**Crystals that contain caesium and their density, mean nearest-neighbour distance and formation energy**

The table lists 8 crystals that contain caesium. For each one it gives the density, mean nearest-neighbour distance and formation energy. All values were calculated with PET-OMat-S in UPET 0.3.1.

```
crystal     structure  density (g/cm³)  mean nearest-neighbour distance (Å)  formation energy (eV/atom)
Cs2GeSnI6        P4/m              4.4                               3.2391                     -1.0137
Cs2SnI4Br2     I4/mmm              4.2                               3.1111                     -1.1709
CsAgCl2          Cmcm              4.1                               2.8167                     -1.3710
CsPbCl3        I4/mcm              4.0                               3.0363                     -1.7106
Cs4Sb3As3          Cm              4.0                               3.0739                     -0.4018
CsRbNi2Cl6      P-6m2              3.4                               2.6501                     -1.3691
Cs2TiPCl        P-6m2              3.3                               3.0505                     -0.8331
CsSb         P6_3/mmc              2.7                               3.8998                      0.3564
```

Crystals with a larger mean nearest-neighbour distance tend to have a higher formation energy as well. Take Cs2GeSnI6 and Cs4Sb3As3. The mean nearest-neighbour distance of Cs2GeSnI6 is larger (3.2391 Å vs. 3.0739 Å), but its formation energy is lower (-1.0137 eV/atom vs. -0.4018 eV/atom). This goes against the trend. The mean nearest-neighbour distance of CsPbCl3 is 3.0363 Å. That of Cs4Sb3As3 is 3.0739 Å, almost the same. Still, their formation energy values differ clearly: -1.7106 eV/atom and -0.4018 eV/atom. CsSb has the highest formation energy in the table, with 0.3564 eV/atom. CsPbCl3 has the lowest formation energy, with -1.7106 eV/atom.